The table covers 17 crystals that contain nickel. Their maximum atomic spin moment and formation energy were not measured but calculated, using PBEsol as implemented in GPAW.

| crystal | max. spin moment of an atom (μB) | formation energy (eV/atom) |
|---|---|---|
| CoNi2Ru3Si3 (I-4m2) | 0.883 | 0.01 |
| NiAu2Pt (P2/m) | 0.205 | 0.11 |
| ScNi3 (Cu3Au type) | 0.231 | -0.41 |
| NiPbBi2O6 (R3) | 1.505 | -1.00 |
| Mn2NiCuBiSb (P-4m2) | 3.772 | 0.11 |
| Co2Ni (I4/mcm) | 1.790 | 0.25 |
| CoNiPt2 (I4/mmm) | 1.900 | -0.08 |
| MnCo2Ni2Ru5 (P4/mmm) | 2.429 | 0.28 |
| ZrMnNi2 (Amm2) | 3.274 | -0.13 |
| Ti2CdNiO6 (R3) | 1.544 | -2.20 |
| Fe2Co2Ni2PdPt (Pmmm) | 2.833 | -0.07 |
| CoNi4 (C2/m) | 1.723 | 0.00 |
| Co2NiPt (Pmmm) | 1.780 | -0.03 |
| MnNi6Pt (Fm-3m) | 3.299 | -0.06 |
| Mn2Ni4PdPt (Pmm2) | 3.335 | -0.12 |
| Al2Ni9Ge (P-3m1) | 0.187 | -0.41 |
| Co3NiRh (Imm2) | 1.759 | 0.05 |

The maximum atomic spin moment was largest for Mn2NiCuBiSb and smallest for Al2Ni9Ge, with values of 3.772 μB and 0.187 μB. The formation energy and the maximum atomic spin moment showed no clear relation in this table.